This table gathers 10 films with (100) faces that contain oxygen and gives the net spin moment per atom, band gap and mean nearest-neighbour distance of each, as PBEsol predicts them in the unnamed code.

| crystal | crystal structure | film | net moment per atom (μB) | band gap (eV) | mean nearest-neighbour distance (Å) |
|---|---|---|---|---|---|
| V2CuO6(100) | P-1 | 10.4 Å | 0.1 | 0.4 | 1.71 |
| TiCrO4(100) | Pmn2_1 | 5.8 Å | 0.3 | 0.2 | 1.76 |
| VO2(100) | rutile | 6.8 Å | 0.3 | 0.0 | 1.82 |
| NbVO4(100) | Imm2 | 5.9 Å | 0.3 | 0.0 | 1.83 |
| Li10V3Cr2Al5O20(100) | – | 10 Å, Cr at the surface | 0.3 | 0.0 | 1.85 |
| VWO4(100) | Cmmm | 6.6 Å | 0.2 | 0.0 | 1.85 |
| TiNbO4(100) | I-4m2 | 5.9 Å | 0.0 | 0.0 | 1.90 |
| CaRuO3(100) | Pnma | 11.1 Å | 0.3 | 0.0 | 2.01 |
| Mg4NiO5(100) | C2/m | 17.1 Å | 0.2 | 0.0 | 2.03 |
| Sr2CoCu2S2O2(100) | I4/mmm | 5.7 Å | 0.3 | 0.0 | 2.19 |

Between V2CuO6(100), at 1.71 Å, and Sr2CoCu2S2O2(100), at 2.19 Å, lie the mean nearest-neighbour distances of all the other crystals. Crystals with a larger band gap mostly have a smaller mean nearest-neighbour distance.